The maximum gap near the Fermi level, distance to the site's neighbours and change in volume per atom of 11 point defects in crystals that contain antimony are tabulated below. I obtained them from calculations with PBEsol, carried out in VASP 6.6.1.

| crystal | crystal structure | defect | max. gap near the Fermi level (eV) | mean distance to neighbours (Å) | change in volume (%) |
|---|---|---|---|---|---|
| Al3Sb2P | I-4m2 | Ge-doped, cell of 30 atoms | 0.80 | 2.52 | 0.91 |
| Al4Sb3P | Cm | 16.7% Te | 0.48 | 2.73 | 0.11 |
| Hf4CoIr3Sb4 | P-43m | Sn-doped, cell of 24 atoms | 1.13 | 2.94 | 0.24 |
| Rb2AgSb | Cmcm | 25% Mg | 0.89 | 2.74 | 1.52 |
| Al4SbP3 | Cm | Ge-doped, cell of 32 atoms | 0.52 | 2.44 | −0.25 |
| Al5Sb2P3 | I-4m2 | 4% Zn | 0.74 | 2.40 | −0.30 |
| CaMg2Sb2 | P-3m1 | 8.33% Ge | 0.60 | 2.87 | −1.44 |
| B3Sb2As | P3m1 | 12.5% C | 0.35 | 1.71 | −7.28 |
| Al6SbAs4P | C222 | 12.5% Te | 0.92 | 2.70 | 1.65 |
| AlGa2Sb3 | I-4m2 | Zn-doped, −1% biaxial strain in the (001) plane, cell of 30 atoms | 0.47 | 2.60 | −0.35 |
| K2Al2Sb2O7 | P-3m1 | Pb-doped, cell of 26 atoms | 2.76 | 2.10 | 1.60 |

Crystals with a larger maximum gap near the Fermi level tend to have a larger change in volume per atom as well, though not in every case. Not every crystal fits. Compared with Rb2AgSb with 25% Mg, Sn-doped Hf4CoIr3Sb4 has a larger maximum gap near the Fermi level (1.13 eV versus 0.89 eV) but a smaller change in volume per atom (0.24 % versus 1.52 %). Pb-doped K2Al2Sb2O7 has the largest maximum gap near the Fermi level in the table, at 2.76 eV, and B3Sb2As with 12.5% C the smallest maximum gap near the Fermi level, at 0.35 eV.